Films with (10-10) faces: ionisation energy, electron affinity and band gap

This table holds ionisation energy, electron affinity and band gap for 8 films with (10-10) faces. The calculations used PBE as implemented in ABINIT.

| crystal | crystal structure | film | ionisation energy (eV) | electron affinity (eV) | band gap (eV) |
|---|---|---|---|---|---|
| Sc2InN3(10-10) | P-3m1 | 11.3 Å | 3.761 | 3.419 | 0.3 |
| Hg2SeS(10-10) | P6_3mc | 7.5 Å | 5.479 | 5.074 | 0.4 |
| MgTe(10-10) | wurtzite | 12.0 Å | 5.811 | 3.383 | 2.4 |
| AlN(10-10) | wurtzite | 10.8 Å | 5.637 | 3.020 | 2.6 |
| Al5GaN6(10-10) | P31m | 9.4 Å | 5.837 | 3.078 | 2.8 |
| K3I2Br(10-10) | P-3m1 | 4.3 Å | 5.179 | 2.242 | 2.9 |
| SiC(10-10) | wurtzite | 8.0 Å, H-capped | 4.979 | 1.982 | 3.0 |
| BN(10-10) | wurtzite | 4.4 Å | 5.764 | 1.220 | 4.5 |

In band gap, Sc2InN3(10-10) sits at the bottom with 0.3 eV. BN(10-10) sits at the top with 4.5 eV. Where the electron affinity is larger, the band gap is usually smaller.

Hg2SeS(10-10) and Sc2InN3(10-10) break the trend. With 5.074 eV, the electron affinity of Hg2SeS(10-10) is larger than the 3.419 eV of Sc2InN3(10-10). The band gap of Hg2SeS(10-10) is larger, though: 0.4 eV against 0.3 eV. Compare Sc2InN3(10-10) and MgTe(10-10). Their electron affinity is almost the same, 3.419 eV and 3.383 eV, but the band gap differs: 0.3 eV against 2.4 eV.